Fermi velocity and volume per atom for crystals of three elements

This page gathers Fermi velocity and volume per atom for 7 crystals of three elements. None of these numbers are measured. They come from r2SCAN+rVV10 calculations run in VASP 6.6.1.

```
crystal  structure  mean Fermi velocity (×10⁵ m/s)  volume per atom (Å³)
Al2PN        P-3m1                           10.52                11.569
ZrZnCu2    Heusler                            5.95                14.499
TaInS2       P-6m2                            5.35                20.612
Cr2SbTe      P-6m2                            4.56                22.047
CdGeSe2       P4mm                            4.05                23.906
GaAuTe2      P-3m1                            7.52                24.549
MgHfSb2       R-3m                            6.07                25.241
```

In this table there is no clear relation between volume per atom and Fermi velocity. Al2PN comes out on top in Fermi velocity, at 10.52 ×10⁵ m/s, while CdGeSe2 sits at the bottom with 4.05 ×10⁵ m/s.